### Computed values of volume per atom, Young's modulus and elastic constant C12 for crystals that contain chlorine

Listed here are 10 crystals that contain chlorine together with their volume per atom, Young's modulus and elastic constant C12, each calculated with PBE+D3(BJ) in GPAW.

| crystal | structure | volume per atom (Å³) | Young's modulus (GPa) | C12 (GPa) |
|---|---|---|---|---|
| LiCl | rock salt | 15.94 | 65.43 | 22.8 |
| ZrPCl | P3m1 | 22.76 | 54.32 | 22.3 |
| CuAsPCl | P3m1 | 18.25 | 49.31 | 37.3 |
| NiICl | R3m | 23.92 | 38.12 | 24.4 |
| CuCl | wurtzite | 19.18 | 23.63 | 50.3 |
| YScCl6 | R3 | 27.47 | 18.76 | 18.3 |
| HfCdCl6 | R3 | 26.73 | 17.64 | 14.1 |
| MnCl2 | P4_2/nmc | 25.59 | 17.21 | 10.3 |
| Sb2I3Cl3 | P31m | 34.98 | 15.56 | 9.9 |
| TiPbCl6 | R3 | 27.20 | 15.31 | 16.6 |

The highest Young's modulus in the table belongs to LiCl, at 65.43 GPa. The lowest belongs to TiPbCl6, at 15.31 GPa. A higher Young's modulus generally goes together with a smaller volume per atom in this table.

The tendency does not hold for YScCl6 and MnCl2. Although the Young's modulus of YScCl6 is higher (18.76 GPa, compared with 17.21 GPa), its volume per atom of 27.47 Å³ is larger than the 25.59 Å³ of MnCl2. Sb2I3Cl3 and TiPbCl6 have nearly the same Young's modulus (15.56 GPa and 15.31 GPa) but clearly different values of the volume per atom (34.98 Å³ and 27.20 Å³).